# Overview of the calculated shear modulus and elastic constant C11 of crystals of three elements

Listed below are the shear modulus and elastic constant C11 of 10 crystals of three elements, as calculated with PBEsol using the unnamed plane-wave code.

\begin{tabular}{lrrr}
\hline
crystal & structure & shear modulus (GPa) & C11 (GPa) \\
\hline
CrMoC2 & P4/mmm & 166.53 & 522.6 \\
InFe3C & Pm-3m & 110.41 & 426.1 \\
Co3NiSi8 & Pm-3m & 78.83 & 253.4 \\
TaCuO3 & R-3c & 55.25 & 364.4 \\
MgV2O4 & spinel & 49.86 & 213.2 \\
TaNbGe & I4/mmm & 45.71 & 211.4 \\
InBP2 & R3m & 43.02 & 120.3 \\
Ga5InAs6 & P3m1 & 37.31 & 118.3 \\
Ba2SrF6 & P-3m1 & 27.21 & 98.7 \\
LiPd2Sn & Heusler & 24.34 & 130.9 \\
\hline
\end{tabular}

The shear modulus is highest for CrMoC2 (166.53 GPa) and lowest for LiPd2Sn (24.34 GPa). In general, a higher shear modulus is accompanied by a higher elastic constant C11. One deviation from the trend is found when Ga5InAs6 is compared with LiPd2Sn: with a higher shear modulus (37.31 GPa against 24.34 GPa), Ga5InAs6 nevertheless has an elastic constant C11 that is lower (118.3 GPa against 130.9 GPa).